Table of volume per atom, density and bulk modulus for crystals of two elements

We calculated the volume per atom, density and bulk modulus of 8 crystals of two elements with non-SCC DFTB in DFTB+ 25.1. The table collects the results.

| crystal | structure | volume per atom (Å³) | density (g/cm³) | bulk modulus (GPa) |
|---|---|---|---|---|
| SiO2 | P3_221 | 12.3 | 2.705 | 24.4 |
| SiO2 | P3_121 | 12.3 | 2.706 | 24.6 |
| SiC | wurtzite | 10.6 | 3.153 | 194.7 |
| SiC | P6_3mc | 10.5 | 3.158 | 197.4 |
| SiC | zinc blende | 10.5 | 3.160 | 198.8 |
| Si3N4 | P6_3/m | 10.5 | 3.180 | 315.2 |
| Si3N4 | I-43d | 9.5 | 3.499 | 346.4 |
| SiO2 | rutile | 7.5 | 4.446 | 484.8 |

The bulk modulus ranges from 24.4 GPa for SiO2 (P3_221) to 484.8 GPa for SiO2 (rutile). The ranking by bulk modulus is identical to the ranking by density for every crystal in the table.